The following values of the formation energy and estimated Vickers hardness refer to 12 crystals of space group P-4m2 and were obtained from PET-MAD-S 1.6 calculations performed with UPET.

```
crystal,formation energy (eV/atom),estimated Vickers hardness (GPa)
SiGeC6,0.616,38
B2PN,-0.341,28
GaAlN2,-1.157,18
GaInN2,-0.344,12
Si3Ge,0.004,8
Al2AsP,-0.669,7
SiGe3,0.003,6
Ga3AlAs4,-0.486,6
Al2SbP,-0.418,5
InBSb2,0.287,5
Ge3Sn,0.041,4
SiGeSn2,0.093,4
```

No consistent relation between the formation energy and the estimated Vickers hardness can be seen in these data.